**Calculated formation energy, mean nearest-neighbour distance and maximum atomic spin moment for crystals of three elements**

I ran PBEsol calculations in the unnamed code for 14 crystals of three elements, and the table collects their formation energy, mean nearest-neighbour distance and maximum atomic spin moment.

```json
[
  {"crystal": "LiMg14Ti (Amm2)", "formation energy (eV/atom)": 0.055, "mean nearest-neighbour distance (Å)": 3.06, "max. spin moment of an atom (μB)": 0.7},
  {"crystal": "LuVIn (Fmm2)", "formation energy (eV/atom)": 0.027, "mean nearest-neighbour distance (Å)": 2.89, "max. spin moment of an atom (μB)": 2.1},
  {"crystal": "FeHgSb2 (P-3m1)", "formation energy (eV/atom)": 0.086, "mean nearest-neighbour distance (Å)": 2.67, "max. spin moment of an atom (μB)": 1.3},
  {"crystal": "CeGa3Pt (I-4m2)", "formation energy (eV/atom)": -0.685, "mean nearest-neighbour distance (Å)": 2.61, "max. spin moment of an atom (μB)": 0.4},
  {"crystal": "NiPt2Ir2 (C2/m)", "formation energy (eV/atom)": 0.073, "mean nearest-neighbour distance (Å)": 2.61, "max. spin moment of an atom (μB)": 0.2},
  {"crystal": "Mn4Ni7Pt5 (Cmm2)", "formation energy (eV/atom)": -0.202, "mean nearest-neighbour distance (Å)": 2.54, "max. spin moment of an atom (μB)": 3.3},
  {"crystal": "Co2RhRu2 (R3m)", "formation energy (eV/atom)": 0.156, "mean nearest-neighbour distance (Å)": 2.54, "max. spin moment of an atom (μB)": 1.4},
  {"crystal": "Co3Ni3Pt2 (C2/m)", "formation energy (eV/atom)": -0.016, "mean nearest-neighbour distance (Å)": 2.54, "max. spin moment of an atom (μB)": 1.7},
  {"crystal": "Ni8Pd3Pt (C2/m)", "formation energy (eV/atom)": 0.024, "mean nearest-neighbour distance (Å)": 2.53, "max. spin moment of an atom (μB)": 0.8},
  {"crystal": "Fe2Co3Cu3 (P4mm)", "formation energy (eV/atom)": 0.093, "mean nearest-neighbour distance (Å)": 2.44, "max. spin moment of an atom (μB)": 2.6},
  {"crystal": "V3Mn3Sn2 (Pm)", "formation energy (eV/atom)": -0.058, "mean nearest-neighbour distance (Å)": 2.42, "max. spin moment of an atom (μB)": 1.6},
  {"crystal": "Fe2SiSn (P-6m2)", "formation energy (eV/atom)": -0.205, "mean nearest-neighbour distance (Å)": 2.40, "max. spin moment of an atom (μB)": 1.2},
  {"crystal": "Mn2CrS3 (C2/m)", "formation energy (eV/atom)": -0.614, "mean nearest-neighbour distance (Å)": 2.36, "max. spin moment of an atom (μB)": 2.9},
  {"crystal": "FeCo3B4 (Pm)", "formation energy (eV/atom)": -0.453, "mean nearest-neighbour distance (Å)": 1.96, "max. spin moment of an atom (μB)": 0.7}
]
```

Between maximum atomic spin moment and mean nearest-neighbour distance there is no clear pattern in this table. Of all entries, Mn4Ni7Pt5 has the largest maximum atomic spin moment, at 3.3 μB, and NiPt2Ir2 has the smallest, at 0.2 μB.